The following values are calculated, not measured: density, mean nearest-neighbour distance and formation energy for 8 crystals of three elements, obtained with PET-OMat-S+D3(BJ) in UPET 0.3.1. Note that the mean atomic mass column comes from the chemical formula, not from the calculations.

```
crystal   structure  density (g/cm³)  mean nearest-neighbour distance (Å)  mean atomic mass (u)  formation energy (eV/atom)
MoTeSe         P3m1            7.646                                2.609                   101                     -0.4573
K2PtCl6       Fm-3m            3.514                                2.581                    54                     -1.5067
Ba2CdAs2     Cmc2_1            5.532                                2.955                   107                     -0.9187
SiSnC2       P6_3mc            5.421                                1.950                    43                      0.3560
GaIn2Sb3         Cc            5.600                                2.715                   111                     -0.0403
Ga4Se3S         R3m            4.800                                2.440                    68                     -0.5911
LaLuSe3        Pnma            6.883                                2.789                   110                     -1.9748
InBiTe3         R3m            7.408                                3.015                   141                     -0.2357
```

Of the crystals listed, SiSnC2 has the highest formation energy, at 0.3560 eV/atom, while LaLuSe3 has the lowest, at -1.9748 eV/atom. Within this table, knowing the mean nearest-neighbour distance of a crystal tells one little about its formation energy.